Calculated density of states near the Fermi level, distance to the site's neighbours and change in volume per atom of point defects in crystals that contain silicon

For 11 point defects in crystals that contain silicon, the density of states near the Fermi level, distance to the site's neighbours and change in volume per atom were calculated in the unnamed code with r2SCAN. The results are tabulated here.

```
crystal       crystal structure                      defect  DOS within 0.4 eV of the Fermi level (states/eV per atom)  mean distance to neighbours (Å)  change in volume (%)
HfSi2                      Cmcm  Nb-doped, cell of 30 atoms                                                       0.27                            2.752                -0.836
NiPtSi2                  Pmn2_1                      25% Fe                                                       0.27                            2.549                -0.618
Zr3Hf3Pd2Si8                 Pm                    6.25% Al                                                       0.36                            2.775                 0.377
Si2Ge3Sn                   P3m1  Bi-doped, cell of 24 atoms                                                       0.15                            2.712                 1.464
MoSiGe                   Pmn2_1                      25% Al                                                       0.23                            2.731                -0.097
WSiGe                      I4mm                      20% In                                                       0.26                            2.772                 4.270
AlCo2Si2                  P-3m1  Cd-doped, cell of 45 atoms                                                       0.35                            2.462                 1.435
TiMo2SiC4                  P3m1                      25% Ta                                                       0.45                            2.046                 1.427
NiPdSiGe                     Pm  Pb-doped, cell of 32 atoms                                                       0.29                            2.755                 2.542
SiGeSn                     P3m1                       25% B                                                       0.19                            2.298                -5.552
Ni3PdSi4                     Pm                    8.33% Zn                                                       0.30                            2.595                 1.632
```

Of all entries, TiMo2SiC4 with 25% Ta shows the highest density of states near the Fermi level (0.45 states/eV per atom) and Bi-doped Si2Ge3Sn the lowest density of states near the Fermi level (0.15 states/eV per atom). Across these crystals, the density of states near the Fermi level does not follow the change in volume per atom in any clear way. Mean density of states near the Fermi level: 0.22 states/eV per atom for the 5 crystals that contain germanium, 0.33 states/eV per atom for the rest.